## Longitudinal speed of sound and transverse speed of sound of crystals of space group P3m1

The table below lists the longitudinal speed of sound and transverse speed of sound of 19 crystals of space group P3m1, all calculated with PET-OMat-S in UPET 0.3.1. Calculations of this type leave open whether all of these crystals can be made, and a number of them exist only on paper.

| crystal | longitudinal speed of sound (km/s) | transverse speed of sound (km/s) |
|---|---|---|
| Hg3TeS2 | 2.807 | 1.305 |
| NiPdGe | 3.787 | 1.438 |
| In8Sb3As4N | 3.341 | 1.549 |
| Hf4PtSnC4 | 4.046 | 1.704 |
| MgCd7Se8 | 3.617 | 1.765 |
| Cd6TeSeS4 | 3.716 | 1.778 |
| Zn2Hg2SeS3 | 3.696 | 1.889 |
| Ta2CoCuSn2 | 4.127 | 2.091 |
| CoNi3Cu8Ag4 | 4.610 | 2.262 |
| CoNiMo | 5.290 | 2.344 |
| MgZn3Cd2O6 | 5.321 | 2.493 |
| Al5GaSb3As3 | 4.885 | 2.797 |
| Ge3C | 5.060 | 2.816 |
| Al2InP3 | 6.301 | 3.542 |
| SiGe | 6.121 | 3.722 |
| Si3GeSnC3 | 6.914 | 3.841 |
| ZrNb2MoN4 | 7.768 | 4.351 |
| ScAlGaN3 | 8.603 | 4.926 |
| TiAlN2 | 9.306 | 5.131 |

- Taken as a whole, the entries with a higher transverse speed of sound also show a higher longitudinal speed of sound in most cases.
- One departure concerns MgCd7Se8 and NiPdGe. The transverse speed of sound is 1.765 km/s for MgCd7Se8 and 1.438 km/s for NiPdGe, while the longitudinal speed of sound is 3.617 km/s and 3.787 km/s respectively, so the longitudinal speed of sound of MgCd7Se8 is lower despite the higher transverse speed of sound.
- A further exception is Zn2Hg2SeS3 compared with Hf4PtSnC4: the transverse speed of sound of Zn2Hg2SeS3 is higher (1.889 km/s against 1.704 km/s), yet its longitudinal speed of sound is lower (3.696 km/s against 4.046 km/s).
- The highest longitudinal speed of sound in the table belongs to TiAlN2 (9.306 km/s), and the lowest to Hg3TeS2 (2.807 km/s).
- Splitting the table by whether the crystals contain aluminium gives mean longitudinal speeds of sound of 7.274 km/s for those 4 and 4.681 km/s for the rest.